The outward shift of the neighbours, maximum shift of a host atom and defect formation energy shown below were computed for 8 germanium vacancies using PBEsol in GPAW.

| crystal | crystal structure | defect | mean outward shift of neighbours (Å) | max. shift of a host atom (Å) | defect formation energy (eV) |
|---|---|---|---|---|---|
| V6GaGe | Pm-3 | Ge vacancy, cell of 31 atoms | 0.0 | 0.0 | 4.7 |
| Nb3Ge | Pm-3n | Ge vacancy, cell of 31 atoms | 0.0 | 0.0 | 3.3 |
| SiGe2 | I4_1/amd | Ge vacancy, cell of 29 atoms | -0.4 | 0.5 | 3.0 |
| Si7Ge3Sn2 | P3m1 | Ge vacancy (site 1 of 3), cell of 35 atoms | -0.4 | 0.7 | 2.8 |
| Si5Ge7 | Pm | Ge vacancy (site 5 of 7), cell of 23 atoms | -0.4 | 0.6 | 2.7 |
| SiGe | P-3m1 | Ge vacancy (next to 4 Ge), −1.2% biaxial strain in the (0001) plane, cell of 31 atoms | -0.3 | 0.4 | 2.0 |
| Ge3Sn | P6_3mc | Ge vacancy (next to 1 Ge and 3 Sn), cell of 31 atoms | -0.4 | 0.4 | 1.4 |
| Ge2PbC3 | P3m1 | Ge vacancy (site 1 of 2), cell of 23 atoms | 0.3 | 0.3 | 0.9 |

For these crystals, the maximum shift of a host atom and the defect formation energy appear to vary independently of one another. The highest defect formation energy in the table belongs to the Ge vacancy in V6GaGe (4.7 eV), and the lowest to the Ge vacancy in Ge2PbC3 (0.9 eV).